## The density of states near the Fermi level and mean nearest-neighbour distance of crystals of space group I-4m2

We calculate the density of states near the Fermi level and mean nearest-neighbour distance of 11 crystals of space group I-4m2 with PBEsol, using VASP 6.6.1, and collect the values in the table below.

```
crystal      DOS within 0.2 eV of the Fermi level (states/eV per atom)  mean nearest-neighbour distance (Å)
Ti4CN                                                            0.526                               2.0567
Ag2PdPbO4                                                        0.435                               2.1764
HfTiCN                                                           0.296                               2.1914
CoNi2Pt3Si3                                                      0.735                               2.3967
ErNbS4                                                           3.426                               2.4484
ZrVRuSi2                                                         0.984                               2.4646
LaMnRuSi2                                                        0.492                               2.5460
WMoGe                                                            0.730                               2.5495
GaGe                                                             0.439                               2.6442
AlGa2Sb2As                                                       0.370                               2.7469
LaPdRuSn2                                                        0.641                               2.7642
```

In this table, the mean nearest-neighbour distance does not follow the density of states near the Fermi level in any clear way.